Effective hole mass and Poisson's ratio of crystals that contain sulfur, calculated values

The table below lists the effective hole mass and Poisson's ratio of 11 crystals that contain sulfur. I calculated all values with PBEsol in SIESTA.

| crystal | structure | hole mass (mₑ) | Poisson's ratio |
|---|---|---|---|
| Li8TeS3 | Pm-3m | 0.6 | 0.19 |
| MgCd3SeS3 | R3m | 0.4 | 0.38 |
| ZnCdHg2S4 | P-42m | 0.2 | 0.39 |
| ZnS | wurtzite | 0.5 | 0.30 |
| ZnAlAsS | R3m | 0.3 | 0.28 |
| NaScTeS | R3m | 0.3 | 0.24 |
| AlPS4 | I-4 | 0.8 | 0.23 |
| ZrSn3S8 | R-3m | 0.8 | 0.25 |
| CsCrS2 | R-3m | 1.3 | 0.25 |
| LiAgB2S4 | I-4 | 1.0 | 0.33 |
| CdAg2SiS4 | I-42m | 0.9 | 0.39 |

Knowing the effective hole mass of a crystal in this table tells me little about its Poisson's ratio.